**Calculated ionisation energy, electron affinity and band gap of films with (010) faces**

The following table gives ionisation energy, electron affinity and band gap for each of 12 films with (010) faces, as calculated at the PBE+D3 level in GPAW 26.7.0. These calculations start from structures that had previously been relaxed with PBEsol.

```
crystal           crystal structure                    film  ionisation energy (eV)  electron affinity (eV)  band gap (eV)
Al3Ga2As3P2(010)                 Cm                   5.9 Å                    5.36                   5.030            0.3
GaInN2(010)                  Pmc2_1                  11.7 Å                    5.11                   4.527            0.6
Al2GaP3(010)                      –  12 Å, P at the surface                    5.57                   4.310            1.3
Ga3InSbAs3(010)                  Cm                  10.4 Å                    4.82                   4.130            0.7
Ga5AsP4(010)                     Cm                   7.8 Å                    5.29                   4.117            1.2
Cd3TeSeS(010)                    Cm                   8.7 Å                    5.62                   4.091            1.5
GeTe2O6(010)                 P2_1/c                  13.8 Å                    6.44                   4.011            2.4
BiSbTe2Se(010)                   Cm                   8.5 Å                    4.46                   3.998            0.5
AlGaPN(010)                      Cm                   5.2 Å                    5.19                   3.904            1.3
AlGaInSb3(010)                   Cm                  19.9 Å                    4.42                   3.795            0.6
Li2AlGaO4(010)                 C2/m                   4.3 Å                    5.25                   3.236            2.0
AlHO2(010)                     Pnma                   7.1 Å                    6.50                   2.540            4.0
```

There is a general tendency for the ionisation energy to be higher in crystals whose band gap is larger. Against this trend, Ga3InSbAs3(010) has a larger band gap than Al3Ga2As3P2(010) (0.7 eV versus 0.3 eV), and still the ionisation energy of Ga3InSbAs3(010) is lower: 4.82 eV against 5.36 eV. The same kind of deviation is seen between Li2AlGaO4(010) and Al2GaP3(010). The band gap of Li2AlGaO4(010) is larger than that of Al2GaP3(010) (2.0 eV and 1.3 eV), and yet the ionisation energy of Li2AlGaO4(010) is lower, at 5.25 eV against 5.57 eV. At the upper end of the ionisation energy column stands AlHO2(010) with 6.50 eV. At the lower end stands AlGaInSb3(010) with 4.42 eV.